# Crystals that contain selenium, effective hole mass and volume per atom from calculation

For 14 crystals that contain selenium, the effective hole mass and volume per atom given below were calculated with PBE+D3(BJ) using VASP 6.6.1. Unlike the other quantities, the mean atomic mass is taken from the formula rather than calculated.

```
crystal         structure  hole mass (mₑ)  mean atomic mass (u)  volume per atom (Å³)
W3MoSe8              Imm2            0.86                106.60                19.837
WMo3Te2Se3S3           Pm            3.17                 88.33                19.954
Sc4SbAs3Te4Se8        R3m            0.16                 83.43                24.581
AlGaSeS              P3m1            0.41                 51.93                22.947
W3Se2S4                Cm            0.68                 93.08                18.238
Al2Ga2In4Se5S3         Pm            0.27                 71.48                25.802
Mg3Zn2CdSe3S3        P31m            0.36                 54.10                23.397
W3MoSe4S4              Cm            0.78                 90.97                18.607
LuAgTeSe              R3m            0.23                122.35                24.776
ZrTiSeS5               Pm            0.62                 47.30                19.614
Li2Be2SeC            P4mm            0.70                 20.48                10.602
ScSbTe2Se             R3m            0.49                100.18                27.741
LiSe2ClO2            Imm2            1.11                 38.72                21.753
BiSbTeSe2            P2/m            0.13                123.26                28.981
```

Of the crystals listed, WMo3Te2Se3S3 has the largest effective hole mass (3.17 mₑ) and BiSbTeSe2 the smallest effective hole mass (0.13 mₑ). The effective hole mass broadly runs against the volume per atom: crystals whose volume per atom is larger mostly have a smaller effective hole mass. WMo3Te2Se3S3 departs from this: its volume per atom is larger than that of W3Se2S4 (19.954 Å³ against 18.238 Å³), yet its effective hole mass is larger (3.17 mₑ against 0.68 mₑ). The volume per atom of WMo3Te2Se3S3 (19.954 Å³) is close to that of ZrTiSeS5 (19.614 Å³), while the effective hole mass is 3.17 mₑ and 0.62 mₑ respectively. The 3 crystals that contain molybdenum have a mean effective hole mass of 1.60 mₑ, the others one of 0.47 mₑ.